Using GPAW 26.7.0, I obtained the formation energy and density of states near the Fermi level of 12 crystals of space group P-3m1 that contain silicon at the PBEsol level. These calculated values are listed in the table. The mean atomic mass follows from the formula and does not depend on the calculations.

| crystal | formation energy (eV/atom) | mean atomic mass (u) | DOS within 0.2 eV of the Fermi level (states/eV per atom) |
|---|---|---|---|
| Pt2Si3 | -0.37 | 95 | 0.432 |
| ZrTa2Si3 | -0.31 | 90 | 0.556 |
| ZrTa2SiC2 | -0.63 | 84 | 0.598 |
| Y3Si2I | -0.91 | 75 | 0.331 |
| Ta2Co3Si4 | -0.38 | 72 | 0.447 |
| Cs2SiPbO4 | -1.09 | 71 | 0.503 |
| YTaBe2Si2 | -0.55 | 57 | 0.186 |
| Co2IrSi6 | -0.54 | 53 | 0.325 |
| YNbBe2Si2 | -0.60 | 43 | 0.205 |
| Co2NiSi6 | -0.56 | 38 | 0.225 |
| CoNi2Si6 | -0.51 | 38 | 0.171 |
| VCo2Si6 | -0.41 | 37 | 0.392 |

Crystals with a higher density of states near the Fermi level tend to have a higher mean atomic mass as well, although the trend is not strict. I find a departure from this tendency in VCo2Si6 and YTaBe2Si2. The density of states near the Fermi level is 0.392 states/eV per atom for VCo2Si6 and 0.186 states/eV per atom for YTaBe2Si2, so it is higher for VCo2Si6, yet the mean atomic mass of VCo2Si6, 37 u, is lower than the 57 u of YTaBe2Si2. I find the highest density of states near the Fermi level for ZrTa2SiC2 (0.598 states/eV per atom) and the lowest density of states near the Fermi level for CoNi2Si6 (0.171 states/eV per atom).